Band gaps in crystals of space group Cmmm that contain oxygen

Calculations with PW91 in SIESTA give the band gaps shown here. The set holds 10 crystals of space group Cmmm that contain oxygen. Structure relaxation was done separately, with PBE. The formula fixes the mean atomic mass. It is not an output of the calculations. Not all of these crystals may be possible to make. The calculations do not settle this, and some exist only on paper.

| crystal | mean atomic mass (u) | band gap (eV) |
|---|---|---|
| Si3GeO8 | 23.7 | 3.382 |
| TiVO4 | 27.1 | 0.000 |
| NaLaTi2O6 | 35.4 | 1.570 |
| TiNb3O8 | 37.9 | 0.000 |
| NaLaZr2O6 | 44.0 | 2.571 |
| TaVO4 | 49.3 | 0.000 |
| Ba3ZrTi2O9 | 49.5 | 1.968 |
| TaNbO4 | 56.3 | 0.000 |
| RhIrO4 | 59.9 | 0.000 |
| Ta2O5 | 63.1 | 2.061 |

Compare band gap with mean atomic mass. No clear pattern emerges in this table.